**Crystals of space group P2_13 and their calculated maximum zone-centre phonon frequency without LO shift, mean nearest-neighbour distance and longitudinal speed of sound**

The table below lists the maximum zone-centre phonon frequency without LO shift, mean nearest-neighbour distance and longitudinal speed of sound of 10 crystals of space group P2_13, calculated with PET-MAD-S 1.6 in UPET.

```
crystal  max. phonon at Γ, no LO shift (cm⁻¹)  mean nearest-neighbour distance (Å)  longitudinal speed of sound (km/s)
BaPtPb                                    148                                 2.90                                2.54
OsPb                                      171                                 2.76                                3.25
BaPtSn                                    203                                 2.82                                3.15
PtSbAs                                    240                                 2.58                                4.34
RuGe                                      289                                 2.43                                4.90
IrSi                                      332                                 2.44                                4.81
NiSi                                      384                                 2.32                                5.39
AlRu                                      399                                 2.47                                6.21
RuSi                                      403                                 2.38                                5.59
FeSi                                      468                                 2.25                                7.79
```

Among the crystals considered, FeSi has the highest longitudinal speed of sound (7.79 km/s) and BaPtPb the lowest (2.54 km/s). The longitudinal speed of sound tends to be higher where the maximum zone-centre phonon frequency without LO shift is higher, although the trend is not strict. Not all crystals follow this pattern. The maximum zone-centre phonon frequency without LO shift is higher for BaPtSn (203 cm⁻¹) than for OsPb (171 cm⁻¹), whereas the longitudinal speed of sound of BaPtSn (3.15 km/s) is lower than that of OsPb (3.25 km/s). Those 3 crystals that contain platinum show a mean longitudinal speed of sound of 3.34 km/s, whereas the others show 5.42 km/s.